### The lattice parameter b and mean nearest-neighbour distance of crystals of space group Imma that contain oxygen from calculation

Below are the lattice parameter b and mean nearest-neighbour distance of 9 crystals of space group Imma that contain oxygen, all calculated with PET-MAD-S 1.6+D3(BJ) using UPET.

| crystal | b (Å) | mean nearest-neighbour distance (Å) |
|---|---|---|
| MgSnO2 | 5.526 | 2.0426 |
| LiWAsO6 | 7.176 | 1.9011 |
| LiWSbO6 | 7.292 | 1.9802 |
| CsWSbO6 | 7.295 | 2.0482 |
| CsNbWO6 | 7.350 | 2.0561 |
| LiBiTeO6 | 7.358 | 2.0141 |
| LiMoBiO6 | 7.375 | 1.9975 |
| LiWBiO6 | 7.380 | 2.0018 |
| LaAlO3 | 7.528 | 2.0181 |

The lattice parameter b is largest for LaAlO3 (7.528 Å) and smallest for MgSnO2 (5.526 Å). In this table, the mean nearest-neighbour distance and the lattice parameter b show no clear relation. Along LiWAsO6 7.176 Å, LiWSbO6 7.292 Å, LiWBiO6 7.380 Å, where one element moves down its group, the lattice parameter b rises step by step.